Table of minimum direct gap, median optical transition energy and density for crystals that contain lanthanum

This entry gives the calculated minimum direct gap, median optical transition energy and density for 11 crystals that contain lanthanum, obtained with r2SCAN in VASP 6.6.1.

| crystal | structure | minimum direct gap (eV) | median optical transition energy (eV) | density (g/cm³) |
|---|---|---|---|---|
| La2AlInO6 | R-3 | 5.0 | 9.0 | 6.9 |
| La2ScAlO6 | R-3 | 5.0 | 9.0 | 6.1 |
| LaScAl2O6 | P-3m1 | 4.3 | 9.7 | 4.7 |
| LaAlO3 | cubic perovskite | 4.1 | 9.5 | 6.6 |
| LaGaO3 | cubic perovskite | 4.1 | 8.6 | 7.3 |
| LaYAl2O6 | P4/mmm | 4.1 | 9.4 | 6.0 |
| LaInO3 | cubic perovskite | 2.7 | 7.0 | 7.1 |
| LaYO3 | cubic perovskite | 2.5 | 6.4 | 5.8 |
| LaSO | Cmce | 2.4 | 7.3 | 5.3 |
| LaSeO | Cmce | 1.7 | 5.8 | 6.2 |
| LaTaSn2O6 | Fm-3m | 1.6 | 4.8 | 6.8 |

No crystal here exceeds LaScAl2O6 in median optical transition energy (9.7 eV), and none falls below LaTaSn2O6 (4.8 eV). The minimum direct gap and the median optical transition energy mostly rise together: a larger minimum direct gap usually comes with a higher median optical transition energy. Against the trend, the median optical transition energy of La2AlInO6 is lower than that of LaAlO3, 9.0 eV against 9.5 eV, although its minimum direct gap is larger, 5.0 eV against 4.1 eV. Averaged over the 5 crystals that contain aluminium, the median optical transition energy is 9.3 eV. The remaining crystals average 6.7 eV.